**Calculated surface energy, ionisation energy, mean nearest-neighbour distance and minimum direct gap of films that contain sulfur**

For 8 films that contain sulfur, the table gives the surface energy, ionisation energy, mean nearest-neighbour distance and minimum direct gap, all calculated in SIESTA 5.4.2 at the PBE+D3 level.

```json
[
  {"crystal": "BaSnS2(010)", "crystal structure": "P2_1/c", "film": "12.0 Å", "surface energy (J/m²)": 0.37, "ionisation energy (eV)": 3.608, "mean nearest-neighbour distance (Å)": 2.7458, "minimum direct gap (eV)": 1.855},
  {"crystal": "BaAg2S2(11-20)", "crystal structure": "P-3m1", "film": "8.8 Å", "surface energy (J/m²)": 0.72, "ionisation energy (eV)": 3.949, "mean nearest-neighbour distance (Å)": 2.6635, "minimum direct gap (eV)": 1.283},
  {"crystal": "NaBiS2(11-20)", "crystal structure": "R-3m", "film": "6.0 Å", "surface energy (J/m²)": 0.88, "ionisation energy (eV)": 4.338, "mean nearest-neighbour distance (Å)": 2.8105, "minimum direct gap (eV)": 0.503},
  {"crystal": "CdHgTeS(11-20)", "crystal structure": "R3m", "film": "8.7 Å", "surface energy (J/m²)": 0.32, "ionisation energy (eV)": 5.447, "mean nearest-neighbour distance (Å)": 2.6017, "minimum direct gap (eV)": 1.117},
  {"crystal": "CdS(110)", "crystal structure": "zinc blende", "film": "6.2 Å", "surface energy (J/m²)": 0.65, "ionisation energy (eV)": 5.709, "mean nearest-neighbour distance (Å)": 2.5117, "minimum direct gap (eV)": 1.917},
  {"crystal": "CdHgSeS(11-20)", "crystal structure": "R3m", "film": "8.5 Å", "surface energy (J/m²)": 0.43, "ionisation energy (eV)": 5.760, "mean nearest-neighbour distance (Å)": 2.5524, "minimum direct gap (eV)": 1.217},
  {"crystal": "Cd4SeS3(010)", "crystal structure": "Cm", "film": "10.6 Å", "surface energy (J/m²)": 0.53, "ionisation energy (eV)": 5.891, "mean nearest-neighbour distance (Å)": 2.5337, "minimum direct gap (eV)": 1.813},
  {"crystal": "CdSO4(100)", "crystal structure": "Pmn2_1", "film": "6.6 Å", "surface energy (J/m²)": 0.62, "ionisation energy (eV)": 7.435, "mean nearest-neighbour distance (Å)": 1.6345, "minimum direct gap (eV)": 3.071}
]
```

There is a general tendency here: the mean nearest-neighbour distance is mostly smaller where the minimum direct gap is larger. Not every pair fits. The minimum direct gap of BaSnS2(010) is larger than that of CdHgSeS(11-20) (1.855 eV against 1.217 eV), and still the mean nearest-neighbour distance of BaSnS2(010) is larger (2.7458 Å against 2.5524 Å). Among these, CdSO4(100) has the largest minimum direct gap (3.071 eV) and NaBiS2(11-20) has the smallest minimum direct gap (0.503 eV).